This record gives calculated formation energy and band gap for 10 crystals of space group P-31m. The calculations were run in VASP with r2SCAN. The mean atomic mass listed was obtained from the formula of each crystal.

| crystal | mean atomic mass (u) | formation energy (eV/atom) | band gap (eV) |
|---|---|---|---|
| CaSb2O6 | 42 | -2.140 | 3.59 |
| SrSb2O6 | 47 | -2.151 | 3.66 |
| HgAs2O6 | 50 | -1.179 | 1.44 |
| BaSb2O6 | 53 | -2.147 | 3.73 |
| Nb6AsC5 | 58 | -0.404 | 0.00 |
| FeCo8Ni3 | 59 | -0.018 | 0.00 |
| Nb6CN2 | 66 | -0.938 | 0.00 |
| SrBi2S6 | 78 | -0.389 | 0.23 |
| Zr10AlGaPb6 | 125 | -0.497 | 0.00 |
| W2Si | 132 | 0.584 | 0.00 |

Replacing one element by the next one down its group raised the band gap each time (CaSb2O6 3.59 eV, SrSb2O6 3.66 eV, BaSb2O6 3.73 eV). Crystals with a larger band gap generally had a lower formation energy. The trend did not hold for SrBi2S6 compared with Nb6CN2. Although SrBi2S6 had the larger band gap (0.23 eV versus 0.00 eV), its formation energy (-0.389 eV/atom) was higher than that of Nb6CN2 (-0.938 eV/atom). Averaged over the 3 crystals that contain antimony, the band gap was 3.66 eV. For the rest it was 0.24 eV.